Volume per atom and density for a set of crystals that contain indium

This file holds volume per atom and density for 8 crystals that contain indium. The values come from PET-OMat-S calculations run in UPET. Unlike the other values, the mean atomic mass does not come from the calculations. It is fixed by the formula.

```
crystal	structure	volume per atom (Å³)	density (g/cm³)	mean atomic mass (u)
Na2InCuP2	P-4m2	20.16	3.93	47.72
Ga3InP4	Amm2	22.24	4.18	55.99
Al3GaIn2Sb6	Cm	32.17	4.78	92.57
In8Sb3As5	Cm	32.20	5.34	103.65
Al5InWO12	P1	9.98	5.48	32.92
Ti3In	Cu3Au type	18.08	5.93	64.61
Ga2In2Bi3As	Pmm2	34.24	6.49	133.87
InAg	Pmma	21.21	8.72	111.34
```

As a rule of thumb, a larger volume per atom comes with a higher mean atomic mass in this table. Some crystals do not follow it. The trend does not hold for Al3GaIn2Sb6 and InAg. Volume per atom: 32.17 Å³ for Al3GaIn2Sb6, 21.21 Å³ for InAg. Mean atomic mass: 92.57 u for Al3GaIn2Sb6, 111.34 u for InAg. So Al3GaIn2Sb6 has the larger volume per atom, but its mean atomic mass is lower. The 3 crystals that contain gallium have a mean volume per atom of 29.55 Å³. The others have a mean of 20.33 Å³.